The table below lists the mean nearest-neighbour distance and effective electron mass of 14 crystals that contain zinc, calculated with LDA in SIESTA. We did not compute the mean atomic mass. It was obtained from the chemical formula.

```
crystal         structure  mean atomic mass (u)  mean nearest-neighbour distance (Å)  electron mass (mₑ)
Hf2ZnGeO6              R3                  59.1                                2.043                0.70
LiZnF3               Pnma                  25.9                                1.922                0.51
Sr2ZnN2            I4/mmm                  53.7                                2.093                0.33
MgZn3O4                Cc                  35.6                                1.944                0.22
Mg2Zn4GaIn3O12         Pm                  41.7                                1.969                0.19
ZnCdSn2O6              R3                  51.1                                2.051                0.18
Zn4SeS3                Pm                  54.6                                2.306                0.16
MgZnSe2               R3m                  61.9                                2.452                0.13
Zn5Te4S               R3m                  86.9                                2.497                0.13
LiZnSb             P6_3mc                  64.7                                2.691                0.12
ZnSe                  R3m                  72.2                                2.434                0.09
Zn5Te4Se             Imm2                  91.6                                2.546                0.09
ZnCd3Te2S2           Cmm2                  90.2                                2.466                0.08
Na2MgZnAs2          P-4m2                  47.6                                2.716                0.07
```

The largest effective electron mass in the table was found for Hf2ZnGeO6, at 0.70 mₑ. The smallest effective electron mass was that of Na2MgZnAs2, at 0.07 mₑ. As a tendency, a larger effective electron mass went with a smaller mean nearest-neighbour distance in this table. An exception to this was found in Zn5Te4S compared with ZnSe: 0.13 mₑ against 0.09 mₑ for the effective electron mass, which is larger for Zn5Te4S, but 2.497 Å against 2.434 Å for the mean nearest-neighbour distance, which is larger for Zn5Te4S. Another case that did not fit was LiZnSb compared with ZnCd3Te2S2. With 0.12 mₑ, LiZnSb had the larger effective electron mass of the two (ZnCd3Te2S2: 0.08 mₑ). Its mean nearest-neighbour distance, however, was larger, with 2.691 Å for LiZnSb and 2.466 Å for ZnCd3Te2S2.